## Table of volume per atom and maximum zone-centre phonon frequency without LO shift for crystals of two elements

The table lists volume per atom and maximum zone-centre phonon frequency without LO shift for 8 crystals of two elements. I calculated every value with PET-OMat-S+D3(BJ), running UPET.

```
crystal           volume per atom (Å³)  max. phonon at Γ, no LO shift (cm⁻¹)
SiO2 (rutile)                      7.9                                922.48
MnS2 (P-1)                        15.6                                478.34
SiSe2 (I-42d)                     25.2                                440.38
P2Se3 (R-3m)                      20.5                                355.02
HgS (P3_221)                      23.7                                320.38
TeSe (P3_221)                     28.2                                177.80
Te5Se (C2)                        31.1                                154.52
AgBr (rock salt)                  23.5                                 88.98
```

Crystals with a higher maximum zone-centre phonon frequency without LO shift mostly have a smaller volume per atom, though not in every case. SiSe2 and AgBr go the other way. The maximum zone-centre phonon frequency without LO shift is 440.38 cm⁻¹ for SiSe2 and 88.98 cm⁻¹ for AgBr, so higher for SiSe2, but the volume per atom of SiSe2 is larger, 25.2 Å³ against 23.5 Å³.